Calculated maximum atomic spin moment and density of states near the Fermi level for point defects in crystals that contain oxygen

Calculated maximum atomic spin moment and density of states near the Fermi level for 11 point defects in crystals that contain oxygen. Method PBEsol, program Quantum ESPRESSO 7.5.

```
crystal    crystal structure                                     defect  max. spin moment of an atom (μB)  DOS within 0.4 eV of the Fermi level (states/eV per atom)
CdCuO2                  P3m1                                     25% Fe                             3.229                                                      0.547
Cr3WO8                  Cmmm  O vacancy (site 1 of 3), cell of 23 atoms                             2.244                                                      0.323
VO2                 P4_2/mnm                 Cr-doped, cell of 24 atoms                             2.009                                                      0.503
CrO2                P4_2/mnm                  V-doped, cell of 24 atoms                             1.790                                                      0.361
VClO                       –                              25% Se, sheet                             1.394                                                      0.683
CdNiO2                  R-3m               Ni vacancy, cell of 27 atoms                             1.245                                                      0.381
Sr2ZrRuO6               I4/m                                    8.33% F                             0.892                                                      0.325
NbVO4                P-42_1m               Nb vacancy, cell of 23 atoms                             0.770                                                      0.250
TiAlO3                   R3c               Ti vacancy, cell of 39 atoms                             0.502                                                      0.326
V2CO2                      –          Sc-doped, sheet, cell of 20 atoms                             0.365                                                      0.549
CsGaRe2O6             P4/mmm                                    16.7% N                             0.195                                                      0.469
```

In this set, density of states near the Fermi level does not follow maximum atomic spin moment in any clear way. Range of maximum atomic spin moment: from 0.195 μB for CsGaRe2O6 with 16.7% N to 3.229 μB for CdCuO2 with 25% Fe.